A table of maximum atomic spin moment, distance to the site's neighbours and gap between filled and empty levels for point defects in crystals that contain silicon

I calculated the maximum atomic spin moment, distance to the site's neighbours and gap between filled and empty levels of 9 point defects in crystals that contain silicon with PBEsol, using VASP, and the values are collected below.

```json
[
  {"crystal": "Si3Ge3N8", "crystal structure": "R-3m", "defect": "In-doped, cell of 28 atoms", "max. spin moment of an atom (μB)": 0.10, "mean distance to neighbours (Å)": 2.12, "gap between filled and empty levels (eV)": 0.00},
  {"crystal": "MgZnSiO4", "crystal structure": "Cm", "defect": "Ga-doped, cell of 28 atoms", "max. spin moment of an atom (μB)": 0.37, "mean distance to neighbours (Å)": 1.87, "gap between filled and empty levels (eV)": 0.00},
  {"crystal": "Sr2SiCN4", "crystal structure": "C2/m", "defect": "B-doped, cell of 32 atoms", "max. spin moment of an atom (μB)": 0.27, "mean distance to neighbours (Å)": 1.34, "gap between filled and empty levels (eV)": 0.00},
  {"crystal": "Si3N4", "crystal structure": "I-43d", "defect": "8.33% In", "max. spin moment of an atom (μB)": 0.08, "mean distance to neighbours (Å)": 2.06, "gap between filled and empty levels (eV)": 0.00},
  {"crystal": "SiGeO4", "crystal structure": "C222_1", "defect": "In-doped, cell of 24 atoms", "max. spin moment of an atom (μB)": 0.16, "mean distance to neighbours (Å)": 2.02, "gap between filled and empty levels (eV)": 0.00},
  {"crystal": "SnSiO4", "crystal structure": "P2", "defect": "8.33% N", "max. spin moment of an atom (μB)": 0.47, "mean distance to neighbours (Å)": 1.76, "gap between filled and empty levels (eV)": 0.62},
  {"crystal": "ZrTiSi2O8", "crystal structure": "Pm", "defect": "6.25% N", "max. spin moment of an atom (μB)": 0.53, "mean distance to neighbours (Å)": 1.70, "gap between filled and empty levels (eV)": 0.66},
  {"crystal": "Si3Ge2SnN8", "crystal structure": "Pm", "defect": "4.17% C", "max. spin moment of an atom (μB)": 0.36, "mean distance to neighbours (Å)": 1.83, "gap between filled and empty levels (eV)": 0.82},
  {"crystal": "SiSeS", "crystal structure": "P1", "defect": "12.5% P", "max. spin moment of an atom (μB)": 0.30, "mean distance to neighbours (Å)": 2.25, "gap between filled and empty levels (eV)": 0.43}
]
```

The gap between filled and empty levels and the maximum atomic spin moment tend to go together: a larger gap between filled and empty levels mostly comes with a larger maximum atomic spin moment. One exception is Si3Ge2SnN8 with 4.17% C: its gap between filled and empty levels is larger than that of SnSiO4 with 8.33% N (0.82 eV against 0.62 eV), yet its maximum atomic spin moment is smaller (0.36 μB against 0.47 μB).